Calculations with PBE, carried out in GPAW 26.7.0, yielded the volume per atom, density and band gap of the 18 crystals that contain selenium shown in the table. Measured band gaps are usually larger than those calculated with PBE.

```
crystal,volume per atom (Å³),density (g/cm³),band gap (eV)
Hg6SeS5 (C2/m),22.2,9.0,0.000
Pb8Te3Se3S2 (Pmm2),31.8,7.6,0.543
ZnPb2Se3 (Immm),26.4,7.5,0.000
TaSe4 (P4/mcc),23.2,7.1,0.000
HfWSe8 (P422),23.4,7.1,0.000
CdHg3Se2S2 (P3m1),28.6,6.8,0.000
ZrWSe8 (P422),23.5,6.4,0.000
NaHf2CuSe5 (Cmcm),24.4,6.3,0.539
Cd4Hg2Se5S (P3m1),29.4,6.0,0.000
Ta2Se8I (I422),28.1,6.0,0.000
Te5Se (C2),33.5,5.9,0.260
GaInTeSe (P4/mbm),29.0,5.6,0.000
NaYTeSe (R3m),28.9,4.6,1.297
MgCdSe2 (R3m),28.2,4.3,1.266
MgSe (NiAs type),20.9,4.1,2.275
Rb2MnSe2 (Ibam),34.1,3.7,1.115
RbK3Te4Se (Imm2),43.4,3.4,0.926
K5AgSe3 (P-62m),37.7,2.6,1.041
```

Among the crystals listed, Hg6SeS5 has the highest density, at 9.0 g/cm³, and K5AgSe3 the lowest, at 2.6 g/cm³. As a rule, crystals whose band gap is larger have a lower density. An exception is formed by Pb8Te3Se3S2 and Cd4Hg2Se5S: Pb8Te3Se3S2 has the larger band gap (0.543 eV against 0.000 eV), yet its density is higher (7.6 g/cm³ against 6.0 g/cm³). The mean density is 7.3 g/cm³ among the 4 crystals that contain sulfur and 5.3 g/cm³ among the others.